The band gap, ionisation energy and electron affinity of 11 films with (001) faces in this table come from HSE06@PBE calculations in GPAW 26.7.0. Structures had been relaxed with PBEsol before these calculations.

```
crystal	crystal structure	film	band gap (eV)	ionisation energy (eV)	electron affinity (eV)
SrO(001)	rock salt	15.4 Å	3.84	4.84	1.0
CsSbO2(001)	C2/c	7.1 Å	3.57	5.15	1.6
LiBr(001)	rock salt	13.5 Å	6.07	7.37	1.3
Si(001)	diamond	6.8 Å, H-capped	2.39	5.70	3.3
ZnSnO3(001)	C2/m	17.6 Å	3.00	9.12	6.1
CsCl(001)	rock salt	13.8 Å	5.94	6.79	0.9
Ca3Mo3Se4O8(001)	–	8 Å, Se at the surface	2.08	6.19	4.1
GeO2(001)	P4_12_12	5.4 Å	3.81	9.45	5.6
LiGaO2(001)	P4_12_12	9.6 Å	4.38	7.70	3.3
ZrO2(001)	I4_1/amd	10.7 Å	5.15	7.15	2.0
PtI2(001)	P2_1/c	6.7 Å	0.86	6.07	5.2
```

Crystals with a larger electron affinity mostly have a smaller band gap. The trend fails for GeO2(001) against Si(001). Electron affinity: 5.6 eV and 3.3 eV. Band gap: 3.81 eV and 2.39 eV. So GeO2(001) has the larger electron affinity, yet its band gap is larger.